This exercise uses 6 iron vacancies in crystals that contain oxygen. Their maximum shift of a host atom, defect formation energy and gap between filled and empty levels come from calculations with PBEsol in VASP.

| crystal | crystal structure | defect | max. shift of a host atom (Å) | defect formation energy (eV) | gap between filled and empty levels (eV) |
|---|---|---|---|---|---|
| AlFeBi2O6 | R3 | Fe vacancy, cell of 39 atoms | 0.31 | 3.355 | 0.231 |
| InFe3O6 | R3 | Fe vacancy (site 2 of 3), cell of 39 atoms | 0.26 | 2.692 | 0.215 |
| TiFe2PbO6 | R3 | Fe vacancy (site 1 of 2), cell of 39 atoms | 0.48 | 2.807 | 0.129 |
| CrFeO3 | R32 | Fe vacancy, cell of 39 atoms | 0.25 | 2.105 | 0.000 |
| NaFeO2 | P4_12_12 | Fe vacancy, cell of 31 atoms | 0.73 | 4.416 | 0.000 |
| NbFeO4 | P2/c | Fe vacancy, cell of 23 atoms | 0.24 | 3.838 | 0.000 |

The gap between filled and empty levels and the maximum shift of a host atom show no clear relation in this table. The defects are neutral. Their energies are for atoms exchanged with the pure elements.